For 6 crystals that contain oxygen, band gaps were calculated with rSCAN using GPAW and are tabulated below. Structures were relaxed beforehand with HSE06+D3. The mean atomic mass requires no calculation, only the formula.

| crystal | mean atomic mass (u) | band gap (eV) |
|---|---|---|
| SeCO (R3m) | 35.66 | 4.5 |
| BaO (rock salt) | 76.66 | 2.3 |
| Ba3PbO4 (Amm2) | 85.40 | 2.1 |
| BaPbO2 (Pmc2_1) | 94.13 | 2.0 |
| BaPb3O4 (Pm) | 102.87 | 2.4 |
| PbO (Pbcm) | 111.60 | 2.5 |

At 4.5 eV, the band gap of SeCO is the largest band gap in the table. At 2.0 eV, that of BaPbO2 is the smallest band gap. Band gap and mean atomic mass show no clear relation in this table.